For 8 crystals of space group C222 that contain phosphorus, the mean nearest-neighbour distance, lattice parameter c and density were calculated with r2SCAN in VASP, and the table gathers the results. A calculation can describe a crystal without showing that it can be made. Some of the crystals here exist only on paper.

| crystal | mean nearest-neighbour distance (Å) | c (Å) | density (g/cm³) |
|---|---|---|---|
| Al2B4P5N | 1.93 | 4.63 | 2.8 |
| CdHgAs2P2 | 2.40 | 4.63 | 6.0 |
| Al5InP6 | 2.38 | 5.54 | 2.8 |
| Ga4Cu2AsPSe4 | 2.39 | 5.56 | 5.3 |
| AlGa2In2P5 | 2.41 | 5.62 | 4.1 |
| In4Cu2AsPSe4 | 2.50 | 5.91 | 5.5 |
| In3As2P | 2.60 | 6.04 | 5.3 |
| AlGaIn4Bi4P2 | 2.68 | 6.32 | 6.3 |

Crystals with a higher density tend to have a larger mean nearest-neighbour distance as well. The rule does not hold for every pair. CdHgAs2P2 has a higher density than In3As2P (6.0 g/cm³ against 5.3 g/cm³), yet a smaller mean nearest-neighbour distance (2.40 Å against 2.60 Å). Splitting the table helps: the 4 entries that contain aluminium average 4.0 g/cm³ in density, the remaining ones 5.5 g/cm³.